Using VASP 6.6.1 with r2SCAN, we calculated the change in volume per atom and maximum gap near the Fermi level of 16 point defects in crystals that contain oxygen. The results are tabulated here.

```
crystal    crystal structure                      defect  change in volume (%)  max. gap near the Fermi level (eV)
TiO2                P4_2/mnm                    12.5% Pd                 0.429                               0.967
Ta2O5                   Cmmm                       10% F                 0.965                               2.110
SrTiO3      cubic perovskite  Te-doped, cell of 35 atoms                 3.772                               1.492
RbLuO2                  R-3m                      25% Hf                -2.041                               3.916
SrSiO3      cubic perovskite   K-doped, cell of 40 atoms                -0.151                               3.708
TaNbAl2O8                 Cm                     6.25% P                 3.354                               1.498
WO3                   P4/ncc  Ti-doped, cell of 32 atoms                 0.127                               0.792
ScAlCO                  R-3m   P-doped, cell of 32 atoms                 3.004                               0.563
YCuO2                   R-3m  Hf-doped, cell of 28 atoms                -2.105                               2.774
BaZrO3      cubic perovskite                    12.5% Ta                -0.945                               3.521
ZrO2                P4_2/nmc                      25% Ta                -0.328                               3.762
KAgO2                   Cmcm                      25% Sr                -2.159                               1.157
CaLa2RuO6                R-3  Fe-doped, cell of 40 atoms                -1.465                               0.478
Mg2ZnO3                 P3m1                    8.33% Al                -0.045                               2.154
HfO2                  Pca2_1                       25% Y                 5.692                               4.622
ZnGeO3                   R-3  Au-doped, cell of 40 atoms                 2.398                               0.993
```

The tabulated values show no consistent link between maximum gap near the Fermi level and change in volume per atom. Among all entries, HfO2 with 25% Y has the largest maximum gap near the Fermi level at 4.622 eV, while Fe-doped CaLa2RuO6 has the smallest at 0.478 eV.